### Computed outward shift of the neighbours and defect formation energy of selected silicon vacancies

Calculated values of outward shift of the neighbours and defect formation energy are given below for 12 silicon vacancies. All were obtained with SevenNet-l3i5 in SevenNet.

```
crystal,crystal structure,defect,mean outward shift of neighbours (Å),defect formation energy (eV)
SiGe3,R-3m,"Si vacancy, cell of 31 atoms",-0.5,1.39
Si4Sn,Cm,"Si vacancy (site 7 of 8), cell of 29 atoms",-0.5,1.27
Li2Si,R-3m,"Si vacancy, cell of 23 atoms",-0.3,0.84
Si6Ge9Sn,P3m1,"Si vacancy (site 5 of 6), cell of 47 atoms",-0.3,2.32
Si4GeSn,Imm2,"Si vacancy (next to 2 Ge and 2 Si), cell of 29 atoms",-0.2,2.33
SiGe,Pmma,"Si vacancy, +3% biaxial strain in the (010) plane, cell of 31 atoms",-0.2,2.18
ZrBeSi,P6_3/mmc,"Si vacancy, cell of 23 atoms",-0.1,2.56
NbWSi4,C2/m,"Si vacancy (next to 2 Nb, 5 Si and 3 W), cell of 35 atoms",0.0,1.70
ZrTiSi4,P2/c,"Si vacancy (next to 5 Si, 1 Ti and 4 Zr), cell of 35 atoms",0.0,1.65
In2Si2O7,C2/m,"Si vacancy, cell of 32 atoms",0.0,14.72
NdRh2Si2,I4/mmm,"Si vacancy, cell of 24 atoms",0.0,2.49
Ge2SiN4,Cc,"Si vacancy, cell of 27 atoms",0.2,10.25
```

The outward shift of the neighbours and the defect formation energy tend to rise together, with a larger outward shift of the neighbours usually accompanied by a higher defect formation energy. An exception is seen for the Si vacancy in ZrTiSi4 and the Si vacancy in Si4GeSn: the Si vacancy in ZrTiSi4 has the larger outward shift of the neighbours of the two (0.0 Å against -0.2 Å), yet its defect formation energy is lower (1.65 eV against 2.33 eV).

Only neutral defects are considered. Atoms are taken to be exchanged with the pure elements.